### Films that contain tin: work function, mean nearest-neighbour distance and surface energy

The values of work function, mean nearest-neighbour distance and surface energy shown here for 10 films that contain tin were obtained from calculations with PBEsol, run in the unnamed code.

| crystal | crystal structure | film | work function (eV) | mean nearest-neighbour distance (Å) | surface energy (J/m²) |
|---|---|---|---|---|---|
| La2Ni2Sn(100) | P4/mbm | 7.5 Å | 2.6 | 2.6122 | 1.23 |
| CoCuSn2(10-10) | P-3m1 | 3.4 Å | 4.5 | 2.5033 | 1.21 |
| NiAg2Sn(100) | Pmn2_1 | 6.8 Å | 4.7 | 2.7123 | 0.98 |
| Mg2PtSn(11-20) | P6_3/mmc | 11.5 Å | 4.1 | 2.6789 | 0.92 |
| Cu2Sn3(0001) | P6_3/mmc | 12.6 Å | 4.2 | 2.6231 | 0.75 |
| YSn3(111) | Cu3Au type | 13.4 Å | 4.0 | 3.1378 | 0.55 |
| In5Sn(10-10) | R32 | 8.2 Å | 3.9 | 3.1465 | 0.46 |
| SnTeSe(11-20) | P3m1 | 6.2 Å | 5.0 | 2.6900 | 0.41 |
| Na3Sn(100) | I4/mmm | 9.6 Å | 3.0 | 3.1943 | 0.40 |
| SnBi(001) | Cmce | 6.5 Å | 3.9 | 3.0223 | 0.38 |

As a rule, though not without exceptions, the mean nearest-neighbour distance is smaller for crystals whose surface energy is higher. The comparison of NiAg2Sn(100) with Cu2Sn3(0001) runs against the tendency: the surface energy of NiAg2Sn(100) is higher (0.98 J/m² against 0.75 J/m²), whereas its mean nearest-neighbour distance is larger (2.7123 Å against 2.6231 Å). The largest mean nearest-neighbour distance in the table belongs to Na3Sn(100) (3.1943 Å), the smallest to CoCuSn2(10-10) (2.5033 Å).